The following 10 crystals that contain barium were calculated with r2SCAN in GPAW, and the table gives their band gaps. Geometry relaxation had been carried out with PBEsol and was not repeated here. Mean atomic masses follow from the formula of each crystal and are not results of the calculations.

| crystal | structure | mean atomic mass (u) | band gap (eV) |
|---|---|---|---|
| BaTiO3 | cubic perovskite | 46.6 | 2.181 |
| BaSrF4 | R-3m | 50.2 | 7.424 |
| BaSr2TiWO8 | R3m | 51.7 | 3.804 |
| Ba2HfTiO6 | P4/mmm | 59.7 | 2.788 |
| BaCaLi2Sb2 | P-3m1 | 72.5 | 0.584 |
| BaCu2AsP | I4mm | 74.1 | 0.000 |
| BaGa4Sn | P3m1 | 89.2 | 0.000 |
| BaMg2Tl | Heusler | 97.6 | 0.000 |
| BaPdAs | P-6m2 | 106.2 | 0.000 |
| BaTe3 | P-42_1m | 130.0 | 0.885 |

Crystals with a larger band gap tend to have a lower mean atomic mass, though not in every case. A counterexample is BaTe3 against BaCu2AsP: its band gap is larger (0.885 eV against 0.000 eV), but its mean atomic mass of 130.0 u is higher than the 74.1 u of BaCu2AsP.